# Results for crystals that contain iodine: volume per atom, density, formation energy and Young's modulus

Listed below are 10 crystals that contain iodine with their volume per atom, density, formation energy and Young's modulus. All values were calculated with PET-OMat-S+D3(BJ) in UPET.

| crystal | structure | volume per atom (Å³) | density (g/cm³) | formation energy (eV/atom) | Young's modulus (GPa) |
|---|---|---|---|---|---|
| Be4IBr6Cl | Pm | 26.9 | 3.483 | -1.23 | 16 |
| KBaI3 | R-3 | 50.7 | 3.650 | -1.92 | 7 |
| Be2IBr3 | Cm | 28.5 | 3.735 | -1.13 | 15 |
| KBaI3 | Pnma | 47.5 | 3.893 | -1.93 | 11 |
| CsTlICl | P4mm | 45.4 | 4.573 | -1.52 | 9 |
| LaAsI6 | R3 | 41.1 | 4.931 | -1.16 | 15 |
| Mg2PbI3Br3 | Pm | 32.6 | 4.957 | -1.37 | 21 |
| MgSn2I6 | P-31m | 38.1 | 4.958 | -0.94 | 27 |
| TiPbI6 | R3 | 38.7 | 5.450 | -1.00 | 17 |
| CdHg3I8 | P-42m | 40.2 | 5.958 | -0.64 | 16 |

The highest Young's modulus in the table is found for MgSn2I6 (27 GPa), and the lowest for KBaI3 (R-3) (7 GPa). The volume per atom and the Young's modulus broadly run in opposite directions: the crystals with a larger volume per atom mostly have a lower Young's modulus. Against this tendency, MgSn2I6 has a larger volume per atom than Be4IBr6Cl (38.1 Å³ against 26.9 Å³) and still a higher Young's modulus (27 GPa against 16 GPa). MgSn2I6 and TiPbI6 have nearly the same volume per atom (38.1 Å³ and 38.7 Å³), but clearly different Young's moduli: 27 GPa and 17 GPa.